### Crystals that contain selenium compared by band gaps

Using the unnamed code and HSE03, I worked out the band gaps of 14 crystals that contain selenium. The results are gathered in the table. All structures were first relaxed with PBEsol, and the calculations start from those. No calculation lies behind the mean atomic mass. The formula fixes it.

| crystal | band gap (eV) | mean atomic mass (u) |
|---|---|---|
| Ti2SeS (P-6m2) | 0.00 | 52 |
| Mg4TeSe2S (P3m1) | 2.33 | 52 |
| Ni2SeS (P-6m2) | 0.00 | 57 |
| VSe (NiAs type) | 0.00 | 65 |
| Ag2As2Se3S3 (Cm) | 0.83 | 70 |
| MnSe2 (Pa-3) | 0.00 | 71 |
| FeSe2 (Pnnm) | 1.43 | 71 |
| Sn4TeSeS6 (R3m) | 0.69 | 73 |
| CaSn3Se2S2 (P4/mmm) | 0.00 | 77 |
| HfSeO (half-Heusler) | 1.75 | 91 |
| SnPbSeS (P2/m) | 0.00 | 109 |
| Ag4Bi4Se7S (R3m) | 0.57 | 116 |
| Pb4TeSe2S (P3m1) | 1.27 | 143 |
| Pb5Te2Se2S (R3m) | 0.65 | 148 |

The 4 crystals that contain tellurium have a mean band gap of 1.24 eV, the others one of 0.46 eV. The band gap tells me little about the mean atomic mass here. The two do not seem to be related in any clear way.